Crystals that contain phosphorus: density, maximum zone-centre phonon frequency without LO shift, minimum optical phonon frequency and shear modulus

The table below lists the density, maximum zone-centre phonon frequency without LO shift, minimum optical phonon frequency and shear modulus of 15 crystals that contain phosphorus, all calculated with GFN1-xTB in tblite.

| crystal | structure | density (g/cm³) | max. phonon at Γ, no LO shift (cm⁻¹) | min. optical phonon at Γ (cm⁻¹) | shear modulus (GPa) |
|---|---|---|---|---|---|
| In5BP6 | Cm | 4.53 | 532.64 | 49 | 29 |
| Al3Ga3SbP5 | P3m1 | 3.47 | 458.41 | 27 | 31 |
| Al8SbP7 | Cm | 2.64 | 434.50 | 29 | 35 |
| Al8As5P3 | Amm2 | 3.30 | 411.25 | 56 | 32 |
| Al6SbAsP4 | C222 | 3.04 | 405.68 | 57 | 30 |
| Al2GaIn2P5 | Cm | 3.62 | 397.28 | 56 | 33 |
| Al7GaAs4P4 | Pmm2 | 3.28 | 395.80 | 69 | 34 |
| Al2GaIn3P6 | P3m1 | 3.77 | 389.57 | 34 | 30 |
| Al8AsP7 | Cm | 2.46 | 389.08 | 80 | 37 |
| AlGa5As3P3 | Pm | 4.19 | 382.20 | 54 | 32 |
| AlP | wurtzite | 2.24 | 372.27 | 94 | 37 |
| AlIn2P3 | I-4m2 | 3.94 | 364.77 | 56 | 27 |
| GaIn6P7 | R3m | 4.47 | 361.78 | 28 | 26 |
| Ga2InP3 | P3m1 | 4.10 | 355.93 | 51 | 35 |
| Ga4SbAs2P | Pm | 4.88 | 294.17 | 30 | 29 |

The density and the shear modulus mostly move in opposite directions here. Ga2InP3 and Al6SbAsP4 go against this. Although Ga2InP3 has the higher density of the two, 4.10 g/cm³ against 3.04 g/cm³, its shear modulus is higher, 35 GPa against 30 GPa.